Calculated lattice parameter a, elastic constant C13 and elastic constant C11 of crystals of space group R32 that contain oxygen

The table lists the lattice parameter a, elastic constant C13 and elastic constant C11 of 11 crystals of space group R32 that contain oxygen, calculated with SevenNet-0 in SevenNet.

<table>
<tr><th>crystal</th><th>a (Å)</th><th>C13 (GPa)</th><th>C11 (GPa)</th></tr>
<tr><td>RbZn2BBr2O3</td><td>5.060</td><td>15.3</td><td>70.7</td></tr>
<tr><td>SrY2B2O7</td><td>5.281</td><td>45.3</td><td>85.4</td></tr>
<tr><td>SnSiO3</td><td>5.338</td><td>81.4</td><td>159.3</td></tr>
<tr><td>YTlO3</td><td>5.813</td><td>86.0</td><td>192.8</td></tr>
<tr><td>CdSnO3</td><td>5.645</td><td>100.6</td><td>219.1</td></tr>
<tr><td>YInO3</td><td>5.688</td><td>100.7</td><td>236.8</td></tr>
<tr><td>MgTiO3</td><td>5.124</td><td>103.8</td><td>260.9</td></tr>
<tr><td>GaBiO3</td><td>5.612</td><td>108.8</td><td>247.8</td></tr>
<tr><td>ScInO3</td><td>5.473</td><td>111.0</td><td>256.9</td></tr>
<tr><td>AlInO3</td><td>5.235</td><td>111.6</td><td>305.9</td></tr>
<tr><td>Al2GaInO6</td><td>5.086</td><td>119.8</td><td>323.3</td></tr>
</table>

The tendency is clear but not strict: a higher elastic constant C13 usually means a higher elastic constant C11. An exception: GaBiO3, with elastic constant C13 108.8 GPa, has an elastic constant C11 of 247.8 GPa, while MgTiO3, with elastic constant C13 103.8 GPa, has 260.9 GPa. So GaBiO3 has the higher elastic constant C13, but its elastic constant C11 is lower. For the 4 crystals that contain indium, the mean elastic constant C11 is 280.7 GPa, against 176.6 GPa for the others. Of all entries, Al2GaInO6 has the highest elastic constant C11, at 323.3 GPa, and RbZn2BBr2O3 the lowest, at 70.7 GPa.